**Density, mean nearest-neighbour distance, minimum optical phonon frequency and maximum zone-centre phonon frequency without LO shift for a set of crystals of three elements**

All values in the table below are results of calculations with rigid-ion Morse in LAMMPS 22 Jul 2025. They give the density, mean nearest-neighbour distance, minimum optical phonon frequency and maximum zone-centre phonon frequency without LO shift of 13 crystals of three elements.

| crystal | structure | density (g/cm³) | mean nearest-neighbour distance (Å) | min. optical phonon at Γ (cm⁻¹) | max. phonon at Γ, no LO shift (cm⁻¹) |
|---|---|---|---|---|---|
| Zr2GeO6 | Immm | 6.23 | 2.1231 | -145.57 | 886 |
| CrFeO3 | R3c | 5.35 | 1.9218 | 223.56 | 852 |
| TiGeO4 | Cmmm | 5.14 | 1.9065 | 223.85 | 929 |
| CaZnO2 | I4_1/amd | 4.93 | 2.0812 | -151.28 | 609 |
| CaZn3O4 | P3m1 | 4.73 | 1.9800 | 41.12 | 699 |
| MgMnO2 | R-3m | 4.52 | 2.1571 | 195.60 | 649 |
| Al4SnO8 | C2/m | 4.44 | 1.7914 | 153.47 | 909 |
| MgZnO2 | Pmc2_1 | 4.26 | 1.9658 | 96.36 | 641 |
| CaZrO3 | cubic perovskite | 4.24 | 2.2330 | -92.63 | 926 |
| ZrAl2O5 | Cmcm | 4.17 | 1.8677 | 105.26 | 1025 |
| Ca3ZnO4 | Pm-3m | 4.04 | 2.3398 | -187.38 | 576 |
| Ca3Zr2O7 | I4/mmm | 4.00 | 2.1620 | -97.89 | 948 |
| Ca4ZnO5 | I4/m | 3.97 | 2.2440 | -146.89 | 563 |

The highest minimum optical phonon frequency in the table belongs to TiGeO4, with 223.85 cm⁻¹, and the lowest to Ca3ZnO4, with -187.38 cm⁻¹. A larger mean nearest-neighbour distance goes, as a rule, with a lower minimum optical phonon frequency. An exception is CaZrO3 compared with CaZnO2. Although CaZrO3 has the larger mean nearest-neighbour distance, 2.2330 Å against 2.0812 Å, its minimum optical phonon frequency of -92.63 cm⁻¹ is higher than the -151.28 cm⁻¹ of CaZnO2. A further exception is MgMnO2, whose mean nearest-neighbour distance of 2.1571 Å is larger than the 1.9800 Å of CaZn3O4, while its minimum optical phonon frequency of 195.60 cm⁻¹ is higher than that of CaZn3O4 (41.12 cm⁻¹). The mean minimum optical phonon frequency is -105.83 cm⁻¹ over the 6 crystals that contain calcium and 121.79 cm⁻¹ over the remaining ones. Although the mean nearest-neighbour distance of MgMnO2 (2.1571 Å) is close to that of Ca3Zr2O7 (2.1620 Å), their minimum optical phonon frequency differs markedly: 195.60 cm⁻¹ against -97.89 cm⁻¹.

Negative values among the phonon frequencies in the table stand for imaginary frequencies, and these mark the structure as unstable in its present form.